Below are 10 films with (010) faces. For each one the mean nearest-neighbour distance and density of states near the Fermi level were calculated with r2SCAN, using the unnamed code.

| crystal | crystal structure | film | mean nearest-neighbour distance (Å) | DOS within 0.2 eV of the Fermi level (states/eV per atom) |
|---|---|---|---|---|
| Si7C(010) | Cm | 5.4 Å | 2.08 | 0.19 |
| HfTiNbN3(010) | Imm2 | 6.5 Å | 2.11 | 0.29 |
| Ni2Pd3PtSi3(010) | Amm2 | 10.6 Å | 2.33 | 0.30 |
| TiIrO4(010) | Cmmm | 6.4 Å | 1.90 | 0.63 |
| CaSb2(010) | P2_1/m | 10.7 Å | 2.99 | 0.67 |
| GaCoCuAs(010) | Pmn2_1 | 5.8 Å | 2.39 | 0.67 |
| NiCu2(010) | Immm | 3.5 Å | 2.42 | 0.96 |
| TiCoMo(010) | Ima2 | 8.8 Å | 2.44 | 1.14 |
| TiMo(010) | Cmmm | 7.0 Å | 2.66 | 1.15 |
| TiW(010) | Cmmm | 4.5 Å | 2.61 | 1.82 |

The mean nearest-neighbour distance ranges from 1.90 Å for TiIrO4(010) to 2.99 Å for CaSb2(010). Crystals with a larger mean nearest-neighbour distance mostly have a higher density of states near the Fermi level as well. Not every pair follows the trend. Take CaSb2(010) and TiCoMo(010), with a mean nearest-neighbour distance of 2.99 Å and 2.44 Å. The density of states near the Fermi level values are 0.67 states/eV per atom and 1.14 states/eV per atom. So the density of states near the Fermi level of CaSb2(010) is lower, against the trend.